**A look at point defects in crystals that contain titanium through their gap between filled and empty levels and outward shift of the neighbours**

Here are 12 point defects in crystals that contain titanium, each with its gap between filled and empty levels and outward shift of the neighbours as calculated by PBEsol. The calculations were run in the unnamed plane-wave code.

```
crystal     crystal structure                                             defect  gap between filled and empty levels (eV)  mean outward shift of neighbours (Å)
SrTiO3               P6_3/mmc          O vacancy (6-fold site), cell of 29 atoms                                       0.0                                 0.100
Zr2HfTiO8                C222                       Zr vacancy, cell of 35 atoms                                       0.1                                 0.233
TiSiN2O                    Cc                Si-on-Ti antisite, cell of 40 atoms                                       2.5                                -0.149
TiZnO3                    R-3                        O vacancy, cell of 39 atoms                                       1.3                                -0.123
Ti3PbO8                  Cmmm         Ti vacancy (site 1 of 2), cell of 23 atoms                                       0.0                                 0.227
NaTi2BiO6                  R3  Bi-on-Ti antisite (6-fold site), cell of 40 atoms                                       0.0                                 0.192
KLaTi2O6                 Amm2                        K vacancy, cell of 39 atoms                                       0.0                                 0.033
TiPtSi                   Pnma                       Si vacancy, cell of 23 atoms                                       0.0                                -0.081
ZrTiO4                 Pmc2_1                Ti-on-Zr antisite, cell of 24 atoms                                       2.7                                -0.124
ZrTi3O8                    Pm          O vacancy (site 2 of 8), cell of 23 atoms                                       0.2                                -0.110
Ti2InPt2Sb              I-42d                Ti-on-Pt antisite, cell of 24 atoms                                       0.0                                 0.022
TiS3                        –                Ti vacancy, sheet, cell of 31 atoms                                       0.0                                 0.292
```

The gap between filled and empty levels and the outward shift of the neighbours are broadly linked in an inverse way, in that crystals with a larger gap between filled and empty levels mostly show a smaller outward shift of the neighbours. The tendency does not hold everywhere. Compared with the K vacancy in KLaTi2O6, the Zr vacancy in Zr2HfTiO8 has a larger gap between filled and empty levels (0.1 eV against 0.0 eV) but a larger outward shift of the neighbours (0.233 Å against 0.033 Å). The outward shift of the neighbours ranges from -0.149 Å for the Si-on-Ti antisite in TiSiN2O up to 0.292 Å for the Ti vacancy in TiS3.